## Table of ionisation energy and band gap for films that contain indium

This table reports calculated ionisation energy and band gap for 14 films that contain indium. The calculations were made with PBEsol in GPAW.

```
crystal           crystal structure                     film  ionisation energy (eV)  band gap (eV)
InTlS2(11-20)                  R-3m                    3.8 Å                   5.827           1.65
AlIn2P3(11-20)                 P3m1                    4.1 Å                   5.562           1.95
AlIn3P4(11-20)                 P3m1                    8.1 Å                   5.516           1.73
InP(110)                zinc blende                    4.2 Å                   5.386           1.69
In2AsN(11-20)                   R3m                    3.9 Å                   5.260           1.33
In2AsP(11-20)                   R3m                    4.2 Å                   5.241           1.59
In3Tl2I5(001)                     –  12 Å, Tl at the surface                   5.035           1.48
In4SbAsP2(11-20)                  –   9 Å, As at the surface                   4.996           0.91
InAlSb2(11-20)                 P3m1                    8.9 Å                   4.941           1.00
In3SbAs2(11-20)                P3m1                    6.6 Å                   4.829           0.29
In3Sb2As(100)                 I-4m2                    4.5 Å                   4.818           0.86
In5Sb3P2(110)                     –   12 Å, P at the surface                   4.761           0.32
YSc2In2N5(010)                 Immm                    7.0 Å                   3.998           0.78
Sc3In2N5(100)                  C2/m                   14.0 Å                   3.844           0.25
```

As a tendency, the ionisation energy and the band gap rise together: the crystals whose ionisation energy is higher are mostly those whose band gap is larger. InTlS2(11-20) does not fit this tendency: its ionisation energy is higher than that of AlIn3P4(11-20) (5.827 eV against 5.516 eV), yet its band gap is smaller (1.65 eV against 1.73 eV).

In3SbAs2(11-20) and YSc2In2N5(010) form another exception. In my results the ionisation energy of In3SbAs2(11-20) is 4.829 eV and that of YSc2In2N5(010) is 3.998 eV, making it the higher ionisation energy of the two. The band gap of In3SbAs2(11-20), however, is 0.29 eV, which is smaller than the 0.78 eV found for YSc2In2N5(010). Averaged over the 3 crystals that contain nitrogen, the ionisation energy is 4.367 eV. For the rest of the table, the mean is 5.174 eV.